The table lists the Fermi velocity and elastic constant C44 of 8 crystals that contain silver, all calculated with PBE in Quantum ESPRESSO 7.5.

```
crystal   structure  mean Fermi velocity (×10⁵ m/s)  C44 (GPa)
AgPb      CsCl type                          10.761       13.4
LiAg      CsCl type                          10.138       30.1
MgCdAg2     Heusler                          13.661       48.9
AgPt         P4/mmm                           5.543       50.5
CoAg         P4/nmm                           3.736       60.2
AgPt3    Cu3Au type                           4.106       83.0
AgMo3        P4/mmm                           3.247       93.1
AgMo3    Cu3Au type                           6.135      146.2
```

As the Fermi velocity goes up, the elastic constant C44 mostly goes down. Take AgMo3 (Cu3Au type) and CoAg: the Fermi velocity is higher for AgMo3 (Cu3Au type) (6.135 ×10⁵ m/s against 3.736 ×10⁵ m/s), but the elastic constant C44 is higher (146.2 GPa against 60.2 GPa). The elastic constant C44 spans from AgPb, at 13.4 GPa, to AgMo3 (Cu3Au type), at 146.2 GPa.